Using the unnamed code at the r2SCAN level, we calculated the defect formation energy, maximum gap near the Fermi level and maximum shift of a host atom of 7 lithium interstitials. The results are tabulated below.

| crystal | crystal structure | defect | defect formation energy (eV) | max. gap near the Fermi level (eV) | max. shift of a host atom (Å) |
|---|---|---|---|---|---|
| CaO | I4/mmm | Li interstitial, +3% biaxial strain in the (001) plane, cell of 33 atoms | 2.72 | 4.089 | 0.248 |
| YScSi2O7 | C2 | Li interstitial, cell of 34 atoms | 1.50 | 5.406 | 0.355 |
| Si3Sn | P-4m2 | Li interstitial, +1.6% biaxial strain in the (001) plane, cell of 33 atoms | 0.01 | 0.458 | 0.044 |
| GeSnO4 | Cmmm | Li interstitial, cell of 25 atoms | 0.00 | 1.970 | 0.198 |
| BeCdGe2As4 | I-4 | Li interstitial, cell of 33 atoms | −0.02 | 0.466 | 0.144 |
| Mg2Zn5O7 | R3m | Li interstitial, cell of 43 atoms | −0.15 | 1.117 | 0.178 |
| SnO2 | P4_2/mnm | Li interstitial, cell of 25 atoms | −0.46 | 1.828 | 0.119 |

As a rule, though not in every case, the maximum shift of a host atom is larger where the maximum gap near the Fermi level is larger. For the Li interstitial in SnO2 and the Li interstitial in BeCdGe2As4 the pattern is reversed: the Li interstitial in SnO2 has the larger maximum gap near the Fermi level (1.828 eV vs 0.466 eV) but the smaller maximum shift of a host atom (0.119 Å vs 0.144 Å). Each defect is neutral, and its energy assumes that atoms are exchanged with the pure elements.